Bismuth-doped crystals and their gap between filled and empty levels and maximum atomic spin moment

This table holds the gap between filled and empty levels and maximum atomic spin moment of 10 bismuth-doped crystals. The numbers come from LDA calculations run in VASP. Before these calculations, the structures were relaxed with a different method, r2SCAN.

\begin{tabular}{lrrrr}
\hline
crystal & crystal structure & defect & gap between filled and empty levels (eV) & max. spin moment of an atom (μB) \\
\hline
Zr3TiO8 & P-43m & Bi-doped, cell of 48 atoms & 0.209 & 0.20 \\
Mg2GeO4 & spinel & Bi-doped, cell of 56 atoms & 0.033 & 0.15 \\
MgSe & wurtzite & Bi-doped, cell of 72 atoms & 0.000 & 0.42 \\
Sr3GeO5 & P-43m & Bi-doped, cell of 36 atoms & 0.192 & 0.15 \\
Mg2Cd3Se5 & I-4m2 & Bi-doped, cell of 50 atoms & 0.000 & 0.24 \\
CaWO4 & I4\_1/a & Bi-doped, cell of 48 atoms & 0.000 & 0.23 \\
La2MgGeO6 & R-3 & Bi-doped, cell of 70 atoms & 0.219 & 0.21 \\
YScSi2O7 & C2 & Bi-doped, cell of 33 atoms & 0.322 & 0.28 \\
Cd2SiGeO6 & R3 & Bi-doped, cell of 40 atoms & 0.000 & 0.14 \\
BeSiN2 & Pna2\_1 & Bi-doped, cell of 64 atoms & 0.234 & 0.16 \\
\hline
\end{tabular}

Plot gap between filled and empty levels against maximum atomic spin moment for these crystals. The points show no clear pattern. Of all crystals in the table, Bi-doped MgSe has the largest maximum atomic spin moment (0.42 μB). Bi-doped Cd2SiGeO6 has the smallest maximum atomic spin moment (0.14 μB). Of the crystals listed, 4 contain germanium. Their maximum atomic spin moment averages 0.16 μB, against 0.26 μB for the others.